For 12 crystals of space group Pm that contain selenium, Young's modulus, formation energy and bulk modulus were calculated with PET-OMat-S+D3(BJ) using UPET. The results are given below.

| crystal | Young's modulus (GPa) | formation energy (eV/atom) | bulk modulus (GPa) |
|---|---|---|---|
| Hf2TeSeS2 | 59.93 | -1.381 | 34 |
| Mg4Zn4TeSe7 | 49.49 | -0.863 | 52 |
| Bi4Se3SCl4 | 34.89 | -0.806 | 25 |
| Mg4Zn4Te5Se3 | 39.10 | -0.681 | 45 |
| W3MoTeSe4S3 | 92.41 | -0.666 | 57 |
| Mo2TeSe2S | 87.59 | -0.648 | 57 |
| ZnCd3Se3S | 46.38 | -0.605 | 54 |
| Zn4Te2SeS | 59.14 | -0.523 | 54 |
| Cd4Te2SeS | 33.02 | -0.455 | 46 |
| W3MoTe3Se4S | 81.61 | -0.441 | 54 |
| WMoTe2Se2 | 75.11 | -0.384 | 50 |
| Sb2TeSeS | 47.06 | -0.249 | 36 |

Crystals with a higher Young's modulus tend to have a higher bulk modulus as well. Compared with ZnCd3Se3S, Hf2TeSeS2 has a higher Young's modulus (59.93 GPa against 46.38 GPa) but a lower bulk modulus (34 GPa against 54 GPa), contrary to the tendency. Mean bulk modulus: 54 GPa for the 4 crystals that contain molybdenum, 43 GPa for the remaining ones.